### Calculated density, mean nearest-neighbour distance and band gap of crystals of space group Cc

We computed the density, mean nearest-neighbour distance and band gap of 12 crystals of space group Cc with rev-vdW-DF2 in VASP. The values are listed below. The mean atomic mass is given for reference. It depends only on the formula and was not computed.

| crystal | density (g/cm³) | mean nearest-neighbour distance (Å) | band gap (eV) | mean atomic mass (u) |
|---|---|---|---|---|
| SnPHO3 | 3.888 | 1.607 | 3.5 | 33 |
| MoBr2O2 | 4.243 | 2.039 | 1.1 | 58 |
| NiBrCl | 4.104 | 2.227 | 0.2 | 58 |
| GeSnS2 | 4.634 | 2.503 | 1.1 | 64 |
| WMoS4 | 6.317 | 2.411 | 0.9 | 68 |
| ReMoS4 | 6.434 | 2.390 | 0.0 | 68 |
| Ge4Se3S | 5.098 | 2.540 | 0.7 | 70 |
| PdBrCl | 4.884 | 2.373 | 0.6 | 74 |
| Ge3SnSe4 | 5.526 | 2.614 | 0.7 | 82 |
| WMoSe4 | 8.019 | 2.541 | 0.9 | 99 |
| WMoTe4 | 8.549 | 2.732 | 0.8 | 132 |
| Hg4Se3S | 8.365 | 2.526 | 0.8 | 134 |

The mean nearest-neighbour distance is largest for WMoTe4 (2.732 Å) and smallest for SnPHO3 (1.607 Å). Looking down the table, one sees that the mean atomic mass mostly follows the mean nearest-neighbour distance: crystals with a larger mean nearest-neighbour distance usually have a higher mean atomic mass. The trend does not hold for GeSnS2 and PdBrCl. Although GeSnS2 has the larger mean nearest-neighbour distance of the two (2.503 Å against 2.373 Å), its mean atomic mass is lower than that of PdBrCl (64 u against 74 u). Consider WMoS4 2.411 Å, WMoSe4 2.541 Å, WMoTe4 2.732 Å. Here one element is exchanged for the one below it in the same group, and each exchange raises the mean nearest-neighbour distance. GeSnS2 and Hg4Se3S have nearly the same mean nearest-neighbour distance (2.503 Å and 2.526 Å), but their mean atomic mass differs clearly: 64 u for GeSnS2 and 134 u for Hg4Se3S.